## Table of minimum direct gaps for crystals of space group Cmc2_1

I calculated the minimum direct gaps of 12 crystals of space group Cmc2_1 with LDA, using GPAW 26.7.0, and the table lists the results. Before these calculations I relaxed the crystal structures with a different method, PBEsol. The mean atomic mass in the table is not a result of the calculations. It follows directly from the formula.

| crystal | minimum direct gap (eV) | mean atomic mass (u) |
|---|---|---|
| AlB2N3 | 4.8 | 15 |
| Na2SiO3 | 4.1 | 20 |
| Li2GeO3 | 3.8 | 22 |
| Sc2AlN3 | 0.7 | 26 |
| Ti2N2O | 2.1 | 28 |
| ZnGeO2 | 2.1 | 43 |
| AlIn2N3 | 1.0 | 50 |
| Ga3AsP2 | 1.0 | 58 |
| Ba2InSbS5 | 1.6 | 75 |
| Ag5BiS4 | 0.4 | 88 |
| Ba2InSbSe5 | 1.1 | 101 |
| Ba2InSbTe5 | 0.7 | 128 |

I see a general tendency for the mean atomic mass to be lower in crystals whose minimum direct gap is larger. The tendency does not hold for Ba2InSbS5 and Sc2AlN3: with 1.6 eV the minimum direct gap of Ba2InSbS5 is larger than the 0.7 eV of Sc2AlN3, while the mean atomic mass of Ba2InSbS5, 75 u, is higher than that of Sc2AlN3, 26 u. In the series Ba2InSbS5 1.6 eV, Ba2InSbSe5 1.1 eV, Ba2InSbTe5 0.7 eV a single element is replaced by the next one down its group each time, and each replacement lowers the minimum direct gap. The minimum direct gap ranges from 0.4 eV for Ag5BiS4 to 4.8 eV for AlB2N3. Averaged over the 4 crystals that contain oxygen, the minimum direct gap comes to 3.0 eV, against 1.4 eV for the rest.